The table below lists the calculated minimum direct gap and effective hole mass of 9 crystals that contain titanium, obtained with revTPSS in VASP. All geometries come from an earlier relaxation with r2SCAN. The mean atomic mass is not a calculated result: it follows directly from the formula.

\begin{tabular}{lrrrr}
\hline
crystal & structure & minimum direct gap (eV) & hole mass (mₑ) & mean atomic mass (u) \\
\hline
Na2Ti3Cl8 & R3m & 0.52 & 5.44 & 36 \\
TiRuO3 & Cc & 0.93 & 1.98 & 39 \\
Ba2TiPbO6 & P4/mmm & 1.36 & 1.23 & 63 \\
Ti2InAgO6 & I-42m & 1.49 & 2.12 & 41 \\
HfTi3O8 & C2/m & 2.05 & 2.44 & 38 \\
Sr3HfTiO7 & I4mm & 2.23 & 1.38 & 50 \\
LiTiSnBiO6 & R3 & 2.40 & 2.21 & 48 \\
Ti2SnPb3O9 & Cm & 2.68 & 0.62 & 65 \\
TiSi2GeO8 & P3m1 & 4.74 & 1.89 & 25 \\
\hline
\end{tabular}

The effective hole mass ranges from 0.62 mₑ for Ti2SnPb3O9 up to 5.44 mₑ for Na2Ti3Cl8. Next, set effective hole mass against mean atomic mass. On the whole, the crystals with a larger effective hole mass are those with a lower mean atomic mass. Compare LiTiSnBiO6 with TiSi2GeO8. With 2.21 mₑ against 1.89 mₑ, LiTiSnBiO6 has the larger effective hole mass, and still its mean atomic mass is higher: 48 u against 25 u.